Calculation setup: rigid-ion Morse, code LAMMPS 22 Jul 2025. The table gives mean nearest-neighbour distance and density for 6 crystals of space group P321 that contain oxygen.

\begin{tabular}{lrr}
\hline
crystal & mean nearest-neighbour distance (Å) & density (g/cm³) \\
\hline
SiGeO4 & 1.652 & 2.51 \\
Si2GeSnO8 & 1.668 & 2.72 \\
TiSiO4 & 1.678 & 2.06 \\
ZrTiSi2O8 & 1.697 & 2.24 \\
SnSiO4 & 1.734 & 2.88 \\
ZrSiO4 & 1.774 & 2.38 \\
\hline
\end{tabular}

Mean nearest-neighbour distance and density show no clear relation in this table. Density ranges from 2.06 g/cm³ for TiSiO4 to 2.88 g/cm³ for SnSiO4.